### Films with (311) faces: mean nearest-neighbour distance and surface energy from calculation

This table gathers mean nearest-neighbour distance and surface energy for 10 films with (311) faces. All of them came from PBEsol calculations run in the unnamed plane-wave code.

```
crystal     crystal structure    film  mean nearest-neighbour distance (Å)  surface energy (J/m²)
Cu2O(311)               Pn-3m   6.4 Å                                1.871                    0.9
CuAu3(311)         Cu3Au type   3.6 Å                                2.643                    1.2
Li2O(311)        antifluorite   9.7 Å                                1.854                    1.6
Al2Pt(311)       antifluorite  10.7 Å                                2.490                    1.9
Cu3Pd(311)         Cu3Au type   4.4 Å                                2.453                    1.9
Cu(311)                   fcc  14.0 Å                                2.479                    1.9
Ni3Ge(311)         Cu3Au type   5.3 Å                                2.374                    2.4
ThB6(311)               Pm-3m   6.2 Å                                1.811                    2.4
Ni(311)                   fcc   9.4 Å                                2.392                    2.7
Rh(311)                   fcc   6.8 Å                                2.577                    2.9
```

Among these crystals, CuAu3(311) had the largest mean nearest-neighbour distance, at 2.643 Å, and ThB6(311) the smallest, at 1.811 Å. The mean nearest-neighbour distances did not follow the surface energies in any evident way.